Results for sheets that contain selenium: minimum direct gap, ionisation energy and electron affinity

Here we collect minimum direct gap, ionisation energy and electron affinity of 11 sheets that contain selenium, each value calculated with r2SCAN using VASP. We take structures that were relaxed beforehand with r2SCAN+D3(BJ), not with the method of these calculations.

| crystal | form | minimum direct gap (eV) | ionisation energy (eV) | electron affinity (eV) |
|---|---|---|---|---|
| GaIn2Se3 | single layer | 2.238 | 6.16 | 4.007 |
| GeAsSe | 3 layers | 2.128 | 5.85 | 3.830 |
| Bi2TeSe2 | turned 180°, Se over Te | 1.157 | 5.84 | 4.694 |
| InSe | 4 layers | 1.795 | 5.66 | 3.988 |
| PtSeS | 2 layers | 1.351 | 5.61 | 4.673 |
| Ga4TeSe3 | 2 layers | 1.734 | 5.40 | 3.697 |
| Pt2Se3S | 2 layers | 1.020 | 5.35 | 4.673 |
| WMoSe2S2 | 5 layers | 1.488 | 5.20 | 4.156 |
| WMoSe4 | 3 layers | 1.455 | 5.15 | 3.954 |
| PtSe2 | 3 layers | 0.943 | 5.11 | 4.728 |
| AlSe | 4 layers | 2.588 | 5.10 | 3.469 |

We see a general tendency for a larger electron affinity to go with a smaller minimum direct gap. Not every pair follows the pattern. For GaIn2Se3 and Ga4TeSe3, the electron affinities are 4.007 eV and 3.697 eV, so GaIn2Se3 has the larger electron affinity, yet the minimum direct gaps are 2.238 eV and 1.734 eV, and the minimum direct gap of GaIn2Se3 is the larger one. Among these crystals, 3 contain platinum. Their minimum direct gap averages 1.105 eV, while the rest average 1.823 eV.